A table of surface energy and density of states near the Fermi level for films that contain tungsten

The table below lists surface energy and density of states near the Fermi level for 7 films that contain tungsten. All values were calculated with PBE in PySCF.

\begin{tabular}{lrrrr}
\hline
crystal & crystal structure & film & surface energy (J/m²) & DOS within 0.2 eV of the Fermi level (states/eV per atom) \\
\hline
WP2(010) & Cmc2\_1 & 11.2 Å & 1.4 & 0.4 \\
WMoSi4(110) & P4/mmm & 9.1 Å & 2.3 & 0.5 \\
WP(100) & Pnma & 8.6 Å & 2.3 & 0.6 \\
TaW(110) & CsCl type & 11.5 Å & 2.9 & 0.8 \\
NbW(010) & Cmmm & 9.1 Å & 2.6 & 0.9 \\
WMo3(110) & P4/mmm & 4.5 Å & 2.9 & 0.9 \\
WMo(100) & Cmmm & 6.4 Å & 3.6 & 1.2 \\
\hline
\end{tabular}

The surface energy and the density of states near the Fermi level broadly rise together: where the surface energy is higher, the density of states near the Fermi level is mostly higher. The trend does not hold for TaW(110) and NbW(010). Although TaW(110) has the higher surface energy (2.9 J/m² versus 2.6 J/m²), its density of states near the Fermi level of 0.8 states/eV per atom is lower than the 0.9 states/eV per atom of NbW(010). Among these crystals, WMo(100) has the highest surface energy (3.6 J/m²) and WP2(010) the lowest (1.4 J/m²). The mean surface energy comes to 2.9 J/m² across the 3 crystals that contain molybdenum, and to 2.3 J/m² across the others.